The elastic constant C44, longitudinal speed of sound, bulk modulus and maximum zone-centre phonon frequency without LO shift of 10 crystals that contain phosphorus were obtained from MACE-MPA-0 calculations performed with MACE and are collected in the table.

\begin{tabular}{lrrrrr}
\hline
crystal & structure & C44 (GPa) & longitudinal speed of sound (km/s) & bulk modulus (GPa) & max. phonon at Γ, no LO shift (cm⁻¹) \\
\hline
GaB2PN2 & I-4m2 & 122.4 & 8.16 & 168.37 & 701 \\
Al5P4N & R3m & 38.3 & 7.97 & 101.28 & 667 \\
Al7Sb3P4 & R3m & 29.0 & 5.87 & 73.38 & 425 \\
SnSbPS6 & R3 & 16.2 & 4.10 & 41.25 & 359 \\
Mg3Ni3P4 & P-43m & 27.5 & 5.85 & 93.03 & 334 \\
GaIn4As2P3 & R3m & 22.4 & 4.44 & 60.35 & 329 \\
Na3Bi2PS6 & P-3m1 & 26.6 & 4.18 & 40.89 & 318 \\
CaRu2AsP & I4mm & 29.0 & 4.93 & 94.63 & 309 \\
Ce2AsP & R-3m & 63.6 & 4.47 & 65.02 & 232 \\
YPbPS & P4/mmm & 23.4 & 4.35 & 67.89 & 205 \\
\hline
\end{tabular}

Of all entries, GaB2PN2 has the highest bulk modulus and Na3Bi2PS6 the lowest, with 168.37 GPa and 40.89 GPa respectively. The longitudinal speed of sound and the bulk modulus are found to rise together in most cases.

Al7Sb3P4 goes against this: its longitudinal speed of sound is higher than that of CaRu2AsP (5.87 km/s against 4.93 km/s), yet its bulk modulus is lower (73.38 GPa against 94.63 GPa). Averaged over the 3 crystals that contain sulfur, the bulk modulus is 50.01 GPa. For the remaining crystals, the average is 93.72 GPa.